The following table lists 16 crystals that contain magnesium together with their formation energy, density and volume per atom, values that were obtained from WC calculations carried out in SIESTA. Unlike the other columns, the mean atomic mass is not calculated but simply follows from the formula of each crystal.

| crystal | structure | mean atomic mass (u) | formation energy (eV/atom) | density (g/cm³) | volume per atom (Å³) |
|---|---|---|---|---|---|
| MgHgF3 | cubic perovskite | 56.38 | -2.5253 | 7.408 | 12.6 |
| Mg3BeO4 | I-42m | 18.24 | -2.6529 | 2.834 | 10.7 |
| MgCu2SeS2 | I-4m2 | 49.08 | -0.4873 | 4.063 | 20.1 |
| MgHfSi | P6_3/mmc | 76.96 | -0.1928 | 7.280 | 17.6 |
| MgAg2 | cubic Laves | 80.02 | -0.1111 | 6.979 | 19.0 |
| CaMgHN | I-4m2 | 19.85 | -0.8514 | 2.494 | 13.2 |
| MgCu2 | cubic Laves | 50.47 | -0.1506 | 5.982 | 14.0 |
| Mg2Ge5SnO8 | Pm | 41.15 | -1.5102 | 4.985 | 13.7 |
| MgZnSiO4 | Cm | 25.97 | -2.3157 | 3.878 | 11.1 |
| MgO | R-3m | 20.15 | -2.8167 | 3.470 | 9.6 |
| MgSn3Se4 | Pm-3m | 87.04 | -0.6618 | 5.602 | 25.8 |
| Mg3Hg3Se2S4 | Cm | 80.07 | -0.9374 | 6.593 | 20.2 |
| MgAuF3 | cubic perovskite | 55.65 | -2.1870 | 7.552 | 12.2 |
| MgCd3O4 | Pm | 53.19 | -1.4585 | 5.804 | 15.2 |
| BaYMg4 | P-6m2 | 53.91 | -0.0643 | 3.168 | 28.3 |
| Mg3As2P4 | P-43m | 38.52 | -0.0750 | 2.822 | 22.7 |

There is a general tendency for the formation energy to increase along with the volume per atom: a larger volume per atom usually goes together with a higher formation energy. Mg3Hg3Se2S4 runs against this tendency: its volume per atom of 20.2 Å³ is larger than that of MgCu2 (14.0 Å³), yet its formation energy, -0.9374 eV/atom, is lower than the -0.1506 eV/atom found for MgCu2. Of all the crystals listed, BaYMg4 shows the highest formation energy (-0.0643 eV/atom), while the lowest formation energy belongs to MgO (-2.8167 eV/atom).